The table below lists elastic constant C13 and transverse speed of sound for 12 crystals of space group P3m1, calculated with Stillinger-Weber in LAMMPS.

```
crystal,C13 (GPa),transverse speed of sound (km/s)
Cd6TeSe4S,30,2.28
Cd4Hg2Te3Se3,30,1.79
Cd4TeSeS2,31,2.37
Cd4TeS3,32,2.52
Cd4Hg2TeSe5,32,1.92
Zn3Cd3Te5S,32,1.97
Cd2HgSe2S,33,2.13
Hg6TeSe4S,37,1.47
ZnHg3Se4,38,1.62
CdHgS2,40,2.27
Zn6Se5S,48,2.40
Zn4Hg2SeS5,62,2.10
```

Transverse speed of sound does not follow elastic constant C13 in any clear way across this table. Averaged over the 8 crystals that contain cadmium, elastic constant C13 is 32 GPa. Over the other crystals it is 46 GPa.